### Elastic constant C13, basal-plane thermal expansion coefficient at 300 K and lattice parameter a for crystals with the wurtzite structure

Here is what I got for 12 crystals with the wurtzite structure. The table lists their elastic constant C13, basal-plane thermal expansion coefficient at 300 K and lattice parameter a, all calculated with PET-OMAD-S in UPET.

| crystal | C13 (GPa) | basal-plane thermal expansion coefficient at 300 K (×10⁻⁶/K) | a (Å) |
|---|---|---|---|
| LiI | 11 | 41.71 | 4.4977 |
| AlP | 44 | 3.68 | 3.8623 |
| BeS | 35 | 4.83 | 3.4127 |
| BP | 42 | 1.88 | 3.1797 |
| AlN | 94 | 4.19 | 3.1138 |
| BAs | 43 | 1.05 | 3.3615 |
| AlAs | 36 | 3.69 | 4.0065 |
| AlSb | 29 | 1.42 | 4.3402 |
| ZnTe | 26 | 9.59 | 4.2812 |
| ZnSe | 37 | 9.00 | 3.9758 |
| InSb | 29 | -2.96 | 4.5951 |
| BeTe | 22 | 6.69 | 3.9555 |

AlN has the highest elastic constant C13 in the table at 94 GPa, and LiI has the lowest elastic constant C13 at 11 GPa. The elastic constant C13 and the lattice parameter a run against each other fairly well: a higher elastic constant C13 mostly means a smaller lattice parameter a, with some exceptions. I'd point to AlSb and BeTe as one exception. The elastic constant C13 is 29 GPa for AlSb and 22 GPa for BeTe, while the lattice parameter a is 4.3402 Å for AlSb and 3.9555 Å for BeTe, so the lattice parameter a of AlSb is larger despite its higher elastic constant C13. I also see this with AlP compared to BP. The elastic constant C13 of AlP is higher, 44 GPa against 42 GPa, while its lattice parameter a is larger, 3.8623 Å against 3.1797 Å.